Calculated Poisson's ratio and volume per atom of crystals of space group P-43m that contain sulfur

The following table gives Poisson's ratio and volume per atom for 9 crystals of space group P-43m that contain sulfur. The values were obtained from SevenNet-0 calculations performed with SevenNet.

```
crystal     Poisson's ratio  volume per atom (Å³)
NaLi4Ag3S4           0.3669                18.796
Zn4SO3               0.3563                14.115
ZnCd3S4              0.3582                24.646
Mg4Se3S              0.3348                26.000
Hg4Se3S              0.4127                29.877
Na3Li4AgS4           0.3558                19.592
BeCu3S4              0.4018                16.961
Zn4S3O               0.3169                18.003
Zn4Se3S              0.3280                22.759
```

In terms of volume per atom, Hg4Se3S (29.877 Å³) and Zn4SO3 (14.115 Å³) mark the two ends of the range. Within this set, the volume per atom shows no consistent dependence on the Poisson's ratio.